### Maximum atomic spin moment and density of states near the Fermi level of crystals that contain cobalt

Here I have collected maximum atomic spin moment and density of states near the Fermi level for 13 crystals that contain cobalt. All values were calculated with PBEsol, using VASP 6.6.1.

| crystal | structure | max. spin moment of an atom (μB) | DOS within 0.2 eV of the Fermi level (states/eV per atom) |
|---|---|---|---|
| TaCo4W | F-43m | 0.18 | 1.607 |
| Co7Ru | Im-3m | 1.79 | 1.492 |
| CoPd6Pt | R-3m | 2.15 | 1.413 |
| Co3Ru4 | R-3m | 0.89 | 1.393 |
| AlCo4Si | P-6m2 | 0.00 | 1.288 |
| InCoNi | P6_3/mmc | 0.44 | 1.146 |
| Co2NiCuSn2 | Immm | 0.21 | 1.043 |
| Fe3Co3Ni2 | Pmmm | 2.58 | 0.979 |
| FeCo6Pd | Pmm2 | 2.60 | 0.934 |
| Al5Co4Au | Cm | 0.57 | 0.798 |
| CoCu2GeTe4 | I-42m | 1.25 | 0.661 |
| FeCo3Si4 | R3 | 0.37 | 0.634 |
| AlCoCu | Fmmm | 1.21 | 0.579 |

FeCo6Pd has the largest maximum atomic spin moment here, at 2.60 μB, and AlCo4Si the smallest, at 0.00 μB. Maximum atomic spin moment and density of states near the Fermi level do not appear to be connected in any clear way here. Averaged over the 3 crystals that contain iron, the maximum atomic spin moment is 1.85 μB. For the rest it is 0.87 μB.